For 17 crystals of three elements, the table reports Poisson's ratio and transverse speed of sound as obtained from calculations with r2SCAN. These calculations were carried out in VASP. The mean atomic mass requires no calculation beyond the formula of each crystal.

| crystal | mean atomic mass (u) | Poisson's ratio | transverse speed of sound (km/s) |
|---|---|---|---|
| Cd2SeS (Pmn2_1) | 84.0 | 0.37 | 1.77 |
| Cd2HgTe3 (P3m1) | 134.7 | 0.34 | 1.49 |
| VNi4Mo (Pmmm) | 63.6 | 0.33 | 3.22 |
| YPtSb (half-Heusler) | 135.2 | 0.29 | 2.37 |
| CaNb2O6 (Fm-3m) | 35.8 | 0.28 | 4.91 |
| LaTlTe2 (R-3m) | 149.6 | 0.26 | 1.63 |
| Sr2CuO3 (Immm) | 47.8 | 0.26 | 3.34 |
| Cs2PtCl6 (Fm-3m) | 74.8 | 0.26 | 1.33 |
| Al4As3P (Amm2) | 45.5 | 0.25 | 3.72 |
| Al3GaFe2 (C2) | 43.7 | 0.25 | 4.07 |
| HfCrN2 (P4/mmm) | 64.6 | 0.22 | 4.10 |
| YAlO3 (cubic perovskite) | 32.8 | 0.22 | 5.32 |
| BaMgSi (P4/nmm) | 63.2 | 0.21 | 2.64 |
| BeTeO4 (I-4) | 33.4 | 0.20 | 2.19 |
| Ti3AlC2 (P6_3/mmc) | 32.4 | 0.18 | 5.71 |
| Li6BiAs (P4/mmm) | 40.7 | 0.18 | 2.65 |
| Al3GaH12 (R-3m) | 10.2 | 0.15 | 4.82 |

Cd2SeS shows the highest Poisson's ratio in the table, with 0.37. Al3GaH12 lies at the other end, with 0.15. Crystals with a higher mean atomic mass tend to have a higher Poisson's ratio. The trend does not hold for HfCrN2 relative to CaNb2O6. The mean atomic mass is higher for HfCrN2 (64.6 u) than for CaNb2O6 (35.8 u). The Poisson's ratio of HfCrN2 (0.22) is nonetheless lower than that of CaNb2O6 (0.28). The tendency also fails for LaTlTe2 and VNi4Mo. Of the two, LaTlTe2 has the higher mean atomic mass, at 149.6 u, while VNi4Mo has 63.6 u. The Poisson's ratio of LaTlTe2, at 0.26, is lower than that of VNi4Mo, at 0.33.